Crystals of space group I4_1/amd that contain copper, with calculated mean nearest-neighbour distance, density and formation energy

Calculations with PBEsol in the unnamed code gave the mean nearest-neighbour distance, density and formation energy of 7 crystals of space group I4_1/amd that contain copper, which are collected in the table. Unlike the other columns, the mean atomic mass was not calculated but derived from the formula.

| crystal | mean nearest-neighbour distance (Å) | mean atomic mass (u) | density (g/cm³) | formation energy (eV/atom) |
|---|---|---|---|---|
| GaCuTe2 | 2.714 | 97.1 | 7.4 | -0.084 |
| NbCu | 2.671 | 78.2 | 8.9 | 0.199 |
| NiCu | 2.475 | 61.1 | 9.4 | 0.035 |
| HfCuN2 | 2.120 | 67.5 | 10.0 | -0.750 |
| Cu2PbO2 | 1.954 | 73.3 | 8.3 | -0.613 |
| SrCu2O2 | 1.946 | 49.3 | 5.7 | -1.401 |
| ZnCu2O4 | 1.848 | 36.6 | 5.6 | -0.755 |

- Among these crystals the mean nearest-neighbour distance is largest for GaCuTe2 (2.714 Å) and smallest for ZnCu2O4 (1.848 Å).
- The data show that a higher mean atomic mass is usually found alongside a larger mean nearest-neighbour distance.
- NiCu and Cu2PbO2 do not follow the tendency. The mean nearest-neighbour distance is 2.475 Å for NiCu and 1.954 Å for Cu2PbO2, so larger for NiCu, while the mean atomic mass of NiCu (61.1 u) is lower than that of Cu2PbO2 (73.3 u).